Calculations with PET-OMAD-S in UPET gave the mean nearest-neighbour distance and surface energy of 10 films with (100) faces, which are collected in the table.

```
crystal        crystal structure    film  mean nearest-neighbour distance (Å)  surface energy (J/m²)
VW(100)                     Cmmm   6.2 Å                                2.531                  3.657
Hf4InAg(100)                C2/m  17.5 Å                                2.986                  2.427
PdPt(100)                 P4/nmm   5.5 Å                                2.660                  2.053
PtIrSi2(100)              Pmn2_1   7.1 Å                                2.341                  2.052
ZnGeN2(100)               Pna2_1   8.3 Å                                1.835                  1.667
Hf2TiN3(100)                C2/m   6.6 Å                                2.151                  1.531
HfNbO4(100)                I-4m2   7.9 Å                                1.959                  0.930
GePbSeS(100)              Pmn2_1  10.2 Å                                2.589                  0.448
In3SbAs2(100)              I-4m2   4.4 Å                                2.636                  0.422
Nb2Te3(100)                 C2/m  12.4 Å                                2.765                  0.154
```

The surface energy does not follow the mean nearest-neighbour distance in any evident way here. Although PdPt(100) and In3SbAs2(100) are close in mean nearest-neighbour distance, at 2.660 Å and 2.636 Å, their surface energy is 2.053 J/m² and 0.422 J/m² respectively. The largest mean nearest-neighbour distance in the table is that of Hf4InAg(100), at 2.986 Å, and the smallest is that of ZnGeN2(100), at 1.835 Å.